## A survey of change in volume per atom and distance to the site's neighbours in point defects in crystals that contain tungsten

All entries in the table below, the change in volume per atom and distance to the site's neighbours of 20 point defects in crystals that contain tungsten, are results of calculations with r2SCAN+D3(BJ) performed in GPAW.

| crystal | crystal structure | defect | change in volume (%) | mean distance to neighbours (Å) |
|---|---|---|---|---|
| VWSe2S2 | P3m1 | 25% P | 0.1 | 2.314 |
| WMo3S8 | Imm2 | Cr-doped, cell of 24 atoms | -1.1 | 2.328 |
| WMoSe2S2 | P-6m2 | 25% Fe | -0.2 | 2.369 |
| W2TeSe2S | P3m1 | 25% P | -1.4 | 2.382 |
| TaWSe2S2 | P-6m2 | P-doped, cell of 24 atoms | -0.5 | 2.389 |
| W4Se3S5 | Pm | 12.5% V | -0.7 | 2.404 |
| WSnSeS3 | P3m1 | P-doped, cell of 24 atoms | -1.0 | 2.438 |
| W4Se5S3 | Pm | 25% Ta | 1.6 | 2.504 |
| W2SeS3 | Cm | As-doped, cell of 36 atoms | -0.2 | 2.526 |
| WSeS | P3m1 | 25% As | -0.8 | 2.544 |
| W2Te2SeS | P3m1 | As-doped, cell of 24 atoms | 0.1 | 2.547 |
| W2TeSeS2 | P3m1 | Nb-doped, cell of 24 atoms | 0.7 | 2.586 |
| WS2 | P6_3/mmc | La-doped, cell of 24 atoms | 6.7 | 2.675 |
| WTeSe | P6_3mc | Sb-doped, cell of 24 atoms | 0.5 | 2.711 |
| NbWTeSe3 | P3m1 | Bi-doped, cell of 24 atoms | 4.5 | 2.806 |
| WMoTeSe3 | P-3m1 | 25% In | 2.4 | 2.861 |
| W3MoSeS7 | P3m1 | 14.3% Sb | 3.3 | 2.874 |
| TaWSeS3 | P3m1 | 16.7% Sb | 2.9 | 2.981 |
| NbWSe3S | P3m1 | 16.7% Bi | 1.9 | 2.992 |
| NbWSe4 | P-6m2 | 6.25% Bi | 1.4 | 3.009 |

Crystals with a larger distance to the site's neighbours mostly show a larger change in volume per atom too, even if a few do not follow this pattern. One exception is NbWSe4 with 6.25% Bi: its distance to the site's neighbours of 3.009 Å is larger than that of La-doped WS2 (2.675 Å), but its change in volume per atom, 1.4 %, is smaller than the 6.7 % of La-doped WS2. The distance to the site's neighbours spans a range from 2.314 Å for VWSe2S2 with 25% P to 3.009 Å for NbWSe4 with 6.25% Bi. A useful split is between the 3 crystals that contain niobium and the others. The mean distance to the site's neighbours is 2.936 Å for the former and 2.555 Å for the latter.